**Results for point defects in crystals that contain tin: change in volume per atom and distance to the site's neighbours**

Calculated values of change in volume per atom and distance to the site's neighbours are given below for 10 point defects in crystals that contain tin. All calculations were performed with PBE+D3(BJ) in GPAW.

\begin{tabular}{lrrrr}
\hline
crystal & crystal structure & defect & change in volume (\%) & mean distance to neighbours (Å) \\
\hline
GeSnSe3S & P3m1 & Bi-doped, cell of 24 atoms & 4.35 & 2.8610 \\
Sn3Se4S2 & P3m1 & 6.25\% Bi & 1.80 & 2.8590 \\
Sn2TeSeS2 & P3m1 & 12.5\% Bi, −0.75\% biaxial strain in the (0001) plane & 1.31 & 2.9370 \\
HfSnSe3S & P3m1 & 16.7\% Br & 0.09 & 2.7909 \\
ZrSnSe3S & P3m1 & Cl-doped, cell of 24 atoms & -0.14 & 2.6981 \\
ZrSn3Se8 & P-3m1 & S-doped, cell of 36 atoms & -0.43 & 2.5934 \\
TiSnSeS3 & P3m1 & 16.7\% As & -0.78 & 2.6072 \\
Cu5AuSn6 & P-3m1 & 16.7\% In & -0.82 & 2.7439 \\
Zr2Sn2SeS7 & P3m1 & Al-doped, cell of 36 atoms & -2.96 & 2.4481 \\
Sn2Se3S & P3m1 & N-doped, cell of 24 atoms & -4.32 & 2.2089 \\
\hline
\end{tabular}

At the top of the range in distance to the site's neighbours stands Sn2TeSeS2 with 12.5% Bi with 2.9370 Å. At the bottom stands N-doped Sn2Se3S with 2.2089 Å. Crystals with a larger change in volume per atom mostly have a larger distance to the site's neighbours as well. An exception is seen for S-doped ZrSn3Se8 and Cu5AuSn6 with 16.7% In: S-doped ZrSn3Se8 has the larger change in volume per atom of the two (−0.43 % against −0.82 %), yet its distance to the site's neighbours is smaller (2.5934 Å against 2.7439 Å).